A data brief on point defects in crystals that contain silicon: gap between filled and empty levels and outward shift of the neighbours

The gap between filled and empty levels and outward shift of the neighbours shown for the following 11 point defects in crystals that contain silicon were obtained by calculation, with PBE as the method and VASP as the code.

| crystal | crystal structure | defect | gap between filled and empty levels (eV) | mean outward shift of neighbours (Å) |
|---|---|---|---|---|
| Si7Sn | P-4m2 | Sn-on-Si antisite (site 2 of 4), cell of 32 atoms | 0.00 | 0.16 |
| Si4GeSnN8 | Pm | N vacancy (site 3 of 8), cell of 27 atoms | 0.00 | 0.03 |
| SiGe3 | P3m1 | Ge vacancy (site 5 of 6), cell of 31 atoms | 0.00 | -0.27 |
| Si5Sn3 | P-43m | Si vacancy (next to 4 Si), cell of 31 atoms | 0.00 | -0.53 |
| Si3GeO8 | Pmmm | O vacancy (site 4 of 4), cell of 35 atoms | 2.45 | -0.02 |
| Si3Ge3N8 | R-3m | Ge-on-Si antisite (4-fold site), cell of 28 atoms | 1.84 | 0.07 |
| SiSn | Imm2 | Sn-on-Si antisite, cell of 32 atoms | 0.00 | 0.17 |
| SiC | R3m | Si vacancy (site 4 of 5), cell of 39 atoms | 0.44 | 0.26 |
| Mg2SiGeN4 | Pc | Mg-on-Ge antisite, cell of 32 atoms | 0.00 | 0.15 |
| Si2Sn | P3m1 | Sn-on-Si antisite (next to 1 Si and 3 Sn), cell of 24 atoms | 0.00 | 0.16 |
| TiSiO4 | F-43m | Ti vacancy, cell of 23 atoms | 0.40 | 0.14 |

Of all entries, the Si vacancy in Si5Sn3 shows the smallest outward shift of the neighbours, -0.53 Å, while the Si vacancy in SiC shows the largest, 0.26 Å. Knowing the gap between filled and empty levels of a crystal here says little about its outward shift of the neighbours.